Calculated band gaps of crystals that contain magnesium

We calculate the band gaps of 17 crystals that contain magnesium with HSE06, using the unnamed plane-wave code, and collect the results in the table below. Before these calculations, we relax the crystal structures with PBE. We take the mean atomic mass directly from the formula, not from the calculations.

```
crystal              band gap (eV)  mean atomic mass (u)
Li6MgO4 (P6_3mc)             5.918                    12
Mg4Sb2O9 (P-3c1)             4.413                    32
Mg2SnO4 (Pbam)               4.347                    33
MgPb2TeO6 (Fm-3m)            3.786                    66
MgGe2TeO6 (Fm-3m)            3.310                    39
Mg3Zn4CdO8 (Pm)              2.821                    36
MgZn3O4 (Pm-3m)              2.774                    36
MgSiN2 (R3m)                 2.720                    20
Mg3Cd2O5 (Immm)              2.682                    38
MgAlInS4 (Imma)              2.591                    42
MgZn3Se2S2 (P3m1)            2.549                    55
Mg2ZrHfO6 (P4/mmm)           1.966                    41
Mg2ZnCd3Se5S (P3m1)          1.869                    73
MgCd3O4 (Cm)                 1.669                    53
MgNi4S8 (R-3m)               0.000                    40
Na2MgPb (P6_3/mmc)           0.000                    69
Ca2MgGe2Pb (P-4m2)           0.000                    76
```

Grouping the 10 crystals that contain oxygen gives a mean band gap of 3.369 eV. Outside this group the mean is 1.390 eV. In most cases a larger band gap comes with a lower mean atomic mass. A case that does not fit is the comparison of MgPb2TeO6 (band gap 3.786 eV, mean atomic mass 66 u) with Mg3Cd2O5 (band gap 2.682 eV, mean atomic mass 38 u), where the larger band gap is accompanied by a higher mean atomic mass.